Sheets that contain selenium: density of states near the Fermi level and mean nearest-neighbour distance

The table we put together listed the density of states near the Fermi level and mean nearest-neighbour distance of 12 sheets that contain selenium, all calculated with GFN1-xTB in tblite.

```
crystal      DOS within 0.2 eV of the Fermi level (states/eV per atom)  mean nearest-neighbour distance (Å)
NbW3SeS7                                                         0.543                               2.4207
NbMoSe3S                                                         0.752                               2.4962
TaMo3Se8                                                         0.606                               2.5536
Nb2MoSe2S4                                                       1.029                               2.4511
NbW3Se8                                                          0.515                               2.5190
TaWMo2Se8                                                        0.443                               2.5345
NbWMo2Se3S5                                                      0.586                               2.4551
Ti3Se5S                                                          0.479                               2.4169
TiMo2Se3S3                                                       1.061                               2.4190
ZrTiSe4                                                          0.581                               2.5717
NbMo2TeSeS4                                                      0.492                               2.4721
Nb3Se2S4                                                         1.508                               2.4616
```

For density of states near the Fermi level, the range ran from 0.443 states/eV per atom for TaWMo2Se8 up to 1.508 states/eV per atom for Nb3Se2S4. We looked for a link between density of states near the Fermi level and mean nearest-neighbour distance and, for these crystals, did not find a clear one. Among the 4 crystals that contain tungsten, the average density of states near the Fermi level was 0.522 states/eV per atom, against 0.814 states/eV per atom among all the others.